Films that contain magnesium, ionisation energy and electron affinity

The table below lists ionisation energy and electron affinity for 7 films that contain magnesium, all calculated with HSEsol in VASP 6.6.1. The crystal structures were relaxed beforehand with HSE06.

```
crystal,crystal structure,film,ionisation energy (eV),electron affinity (eV)
MgCN2(11-20),P6_3/mmc,4.9 Å,5.75,1.8
Mg2ZnCdO4(11-20),P3m1,8.3 Å,6.40,3.6
Mg6Se5S(010),C2/m,11.5 Å,5.61,3.5
MgS(11-20),wurtzite,14.1 Å,7.19,2.8
MgSnPbSe3(11-20),P3m1,6.2 Å,4.92,4.0
Mg2Zn2HgSe5(100),I-4m2,8.3 Å,6.13,3.9
Sr2MgSb2(010),Cmc2_1,8.8 Å,3.39,2.1
```

MgS(11-20) comes out with the highest ionisation energy, 7.19 eV. The lowest ionisation energy belongs to Sr2MgSb2(010), at 3.39 eV. We see no clear connection between electron affinity and ionisation energy for these crystals.